For 7 crystals of three elements, the density of states near the Fermi level and Fermi velocity were calculated with WC in FLEUR and are given below. Before these calculations, all structures were relaxed with PBEsol. The mean atomic mass follows directly from the composition and is not a calculated quantity.

| crystal | structure | mean atomic mass (u) | DOS within 0.2 eV of the Fermi level (states/eV per atom) | mean Fermi velocity (×10⁵ m/s) |
|---|---|---|---|---|
| TaNiSi2 | P4/mmm | 74.0 | 0.62 | 3.89 |
| AgAu2Bi | F-43m | 177.7 | 0.40 | 10.06 |
| NbAlRu2 | P4/mmm | 80.5 | 0.31 | 4.38 |
| WMoSi | P3m1 | 102.6 | 0.77 | 3.30 |
| HfMoSi | P3m1 | 100.8 | 0.53 | 4.15 |
| Na2AgSn | F-43m | 68.1 | 0.39 | 7.05 |
| HfWSi | P3m1 | 130.1 | 0.48 | 3.57 |

In the table, WMoSi has the lowest Fermi velocity, 3.30 ×10⁵ m/s, and AgAu2Bi the highest, 10.06 ×10⁵ m/s. Where the density of states near the Fermi level is higher, the Fermi velocity is usually lower. Compare AgAu2Bi and NbAlRu2: density of states near the Fermi level 0.40 states/eV per atom and 0.31 states/eV per atom, Fermi velocity 10.06 ×10⁵ m/s and 4.38 ×10⁵ m/s. Despite the higher density of states near the Fermi level, AgAu2Bi has the higher Fermi velocity. The mean Fermi velocity is 3.73 ×10⁵ m/s for the 4 crystals that contain silicon and 7.16 ×10⁵ m/s for all others.